# Debye temperature and minimum optical phonon frequency of crystals of space group P-4m2

The table gives calculated values of the Debye temperature and minimum optical phonon frequency for 13 crystals of space group P-4m2. The calculations were done in SevenNet with SevenNet-l3i5.

| crystal | elastic Debye temperature (K) | min. optical phonon at Γ (cm⁻¹) |
|---|---|---|
| Sc3AgAs2Se2 | 157.9 | 25.51 |
| In6SbAs2P3 | 237.9 | 37.24 |
| Fe3Ni3Pt2 | 294.3 | 38.98 |
| LiIn3P2Te2 | 211.5 | 40.90 |
| MnFeNi3Pt3 | 323.4 | 59.38 |
| SiGeSn2 | 234.4 | 74.93 |
| Zn2SeS | 281.4 | 78.31 |
| Al2SbAs | 270.6 | 83.11 |
| TiFeNi3Pd3 | 358.8 | 86.65 |
| MnCoNi3Pd3 | 368.9 | 93.03 |
| GaAlAs2 | 302.7 | 94.15 |
| ZnCdO2 | 287.7 | 95.86 |
| Hf3Ti5N8 | 585.4 | 100.39 |

Crystals with a higher minimum optical phonon frequency mostly have a higher Debye temperature as well, although this is a tendency and not a strict rule. An exception is SiGeSn2: its minimum optical phonon frequency is higher than that of Fe3Ni3Pt2 (74.93 cm⁻¹ against 38.98 cm⁻¹), yet its Debye temperature is lower (234.4 K against 294.3 K). Among these crystals, the Debye temperature is highest for Hf3Ti5N8 (585.4 K) and lowest for Sc3AgAs2Se2 (157.9 K).